### Table of density and minimum direct gap for crystals of three elements

Calculated density and minimum direct gap are given here for 10 crystals of three elements. The method is WC, and the program is GPAW.

```
crystal                    density (g/cm³)  minimum direct gap (eV)
Pb3Te2Se (I4/mmm)                      8.4                    0.254
CaCO3 (R-3c)                           2.7                    5.160
LuGaO3 (cubic perovskite)              8.7                    3.751
GaAgTe2 (I-42d)                        6.0                    0.253
HfPbO3 (cubic perovskite)             10.3                    2.349
AlInS3 (R3c)                           4.1                    1.689
Sr2SiO4 (I4/mmm)                       5.3                    4.608
ZnSiP2 (I-42d)                         3.4                    1.169
TaCu3S4 (P-43m)                        5.1                    2.312
NaGaSe2 (R-3m)                         4.8                    0.873
```

The minimum direct gap ranges from 0.253 eV for GaAgTe2 to 5.160 eV for CaCO3. Sorting the table by the density does not bring the minimum direct gaps into any clear order. In the table, 4 crystals contain oxygen. Their mean minimum direct gap is 3.967 eV, against 1.092 eV for the rest.